## Table of minimum direct gaps for crystals that contain silicon

Using VASP with r2SCAN, we calculated the minimum direct gaps of 13 crystals that contain silicon. Here are the numbers. All calculations start from structures relaxed with LDA. Unlike the other columns, the mean atomic mass is simply worked out from the formula.

```
crystal     structure  minimum direct gap (eV)  mean atomic mass (u)
SiPbF6            R-3                    6.370                 43.66
MgSiAs2        Pna2_1                    1.977                 50.56
SiO2         P4_32_12                    6.375                 20.03
Si5GeN8            Pm                    4.969                 23.22
LiSi2N3        Cmc2_1                    6.308                 17.52
Zn4Si3GeN8        P-4                    3.593                 33.15
Si5PbN8            Pm                    2.126                 32.83
Si2Ge            P3m1                    1.442                 42.93
ZrSiO4           Pmmn                    3.230                 30.55
Ba3Si2       P4_32_12                    0.675                 93.63
SiGe4            C2/m                    1.094                 63.72
HfTiSiGeO8      I-4m2                    3.569                 37.92
Si3SnO8          Cmmm                    4.544                 27.58
```

Broadly speaking, the crystals whose mean atomic mass is higher are the ones whose minimum direct gap is smaller. For SiPbF6 against ZrSiO4 it works the other way: the higher mean atomic mass belongs to SiPbF6 (43.66 u against 30.55 u), but the minimum direct gap of SiPbF6 is larger (6.370 eV against 3.230 eV). For the minimum direct gap, the range runs from 0.675 eV for Ba3Si2 up to 6.375 eV for SiO2.